We calculated the density, lattice parameter c and band gap of 10 crystals of space group R-3c that contain oxygen with PBE+D3(BJ). The runs were done in CP2K 2026.2. The table shows the results.

\begin{tabular}{lrrr}
\hline
crystal & density (g/cm³) & c (Å) & band gap (eV) \\
\hline
Al2O3 & 3.94 & 13.01 & 6.042 \\
LuBO3 & 6.81 & 16.20 & 5.188 \\
CaCO3 & 2.68 & 16.94 & 5.074 \\
LaAlO3 & 6.48 & 13.12 & 3.902 \\
ZnCO3 & 4.32 & 15.07 & 3.634 \\
In2O3 & 6.98 & 14.66 & 0.892 \\
TeO3 & 5.93 & 13.55 & 0.504 \\
LiBiO3 & 7.13 & 14.31 & 0.470 \\
KBiO3 & 6.40 & 14.46 & 0.194 \\
CuBiO3 & 7.85 & 14.90 & 0.000 \\
\hline
\end{tabular}

Knowing the band gap does not help to predict the lattice parameter c in this set. The lattice parameter c ranges from 13.01 Å for Al2O3 to 16.94 Å for CaCO3.

Band gaps from PBE+D3(BJ) are usually smaller than measured ones.